Calculated mean nearest-neighbour distance and surface energy of films that contain nitrogen

This page collects calculated mean nearest-neighbour distance and surface energy for 10 films that contain nitrogen. The calculations used PET-OMat-S as implemented in UPET.

| crystal | crystal structure | film | mean nearest-neighbour distance (Å) | surface energy (J/m²) |
|---|---|---|---|---|
| In2SbN(11-20) | R3m | 5.8 Å | 2.338 | 0.30 |
| ZrTaN2(10-10) | P-3m1 | 7.8 Å | 2.172 | 1.34 |
| Nb4CN2(100) | I-4m2 | 8.8 Å | 2.138 | 1.49 |
| ZrHfCrN3(110) | I4mm | 9.0 Å | 2.138 | 1.01 |
| HgSnN2(11-20) | P3m1 | 5.3 Å | 2.065 | 0.73 |
| CrMo3N4(11-20) | P-6m2 | 7.0 Å | 2.037 | 2.08 |
| NbVN2(11-20) | P-6m2 | 8.5 Å | 2.035 | 2.55 |
| AlIn2N3(100) | Cmc2_1 | 10.2 Å | 1.981 | 1.45 |
| ScGaN2(10-10) | R-3m | 3.6 Å | 1.955 | 1.50 |
| AlN(11-20) | P6_3/mmc | 6.6 Å | 1.884 | 1.99 |

The highest surface energy in the table belongs to NbVN2(11-20) (2.55 J/m²), the lowest to In2SbN(11-20) (0.30 J/m²). Crystals with a larger mean nearest-neighbour distance mostly have a lower surface energy.

ZrTaN2(10-10) and HgSnN2(11-20) break the pattern. ZrTaN2(10-10) has the larger mean nearest-neighbour distance, 2.172 Å to 2.065 Å, but its surface energy is higher, 1.34 J/m² to 0.73 J/m². CrMo3N4(11-20) and AlIn2N3(100) also go against the trend: CrMo3N4(11-20) has the larger mean nearest-neighbour distance (2.037 Å against 1.981 Å), yet its surface energy is higher than that of AlIn2N3(100) (2.08 J/m² against 1.45 J/m²).